The density of states near the Fermi level, mean nearest-neighbour distance and surface energy shown below for 9 films with (11-20) faces were calculated with r2SCAN, with every run done in VASP 6.6.1.

```
crystal	crystal structure	film	DOS within 0.2 eV of the Fermi level (states/eV per atom)	mean nearest-neighbour distance (Å)	surface energy (J/m²)
HfBe2(11-20)	P6/mmm	9.4 Å	0.89	2.3209	2.75
TiTaSi2(11-20)	R-3m	5.4 Å	0.81	2.4932	1.99
TaNbN2(11-20)	P-6m2	4.4 Å	0.79	2.1000	3.33
LaNi2Si(11-20)	R-3m	8.0 Å	0.77	2.4539	1.53
TiTaC(11-20)	P3m1	7.6 Å	0.66	2.0792	3.15
Ba2N(11-20)	R-3m	7.9 Å	0.46	2.5114	0.24
AlCu(11-20)	WC type	4.1 Å	0.43	2.4466	1.39
Cu2Ag(11-20)	P-3m1	4.0 Å	0.38	2.4998	1.33
SrHfB2C2(11-20)	P-3m1	5.9 Å	0.34	1.9690	1.07
```

Crystals with a higher surface energy tend to have a higher density of states near the Fermi level as well, though not without exceptions. The rule does not hold for every pair. Although TaNbN2(11-20) has the higher surface energy (3.33 J/m², compared with 2.75 J/m² for HfBe2(11-20)), its density of states near the Fermi level of 0.79 states/eV per atom is lower than the 0.89 states/eV per atom of HfBe2(11-20). The tendency fails for TiTaC(11-20) and TiTaSi2(11-20) as well. Although TiTaC(11-20) is the one with the higher surface energy, at 3.15 J/m² versus 1.99 J/m², its density of states near the Fermi level of 0.66 states/eV per atom is lower than the 0.81 states/eV per atom of TiTaSi2(11-20).